The minimum direct gaps of 6 crystals that contain zinc are listed below. They were computed with VASP, using PBE+rVV10L. Before these calculations, the structures were relaxed with r2SCAN. The mean atomic mass depends only on the formula, not on the calculations.

| crystal | mean atomic mass (u) | minimum direct gap (eV) |
|---|---|---|
| ZnGeO2 (R-3m) | 42.5 | 0.616 |
| ScZn3InO6 (R3m) | 41.1 | 1.328 |
| Zn3AlInO6 (R3m) | 39.4 | 1.337 |
| MgZnO2 (R-3m) | 30.4 | 2.248 |
| Ca5ZnO6 (P-6m2) | 30.1 | 2.452 |
| Mg5ZnO6 (P-6m2) | 23.6 | 2.851 |

The order by minimum direct gap is the exact reverse of the order by mean atomic mass. The minimum direct gap ranges from 0.616 eV for ZnGeO2 to 2.851 eV for Mg5ZnO6.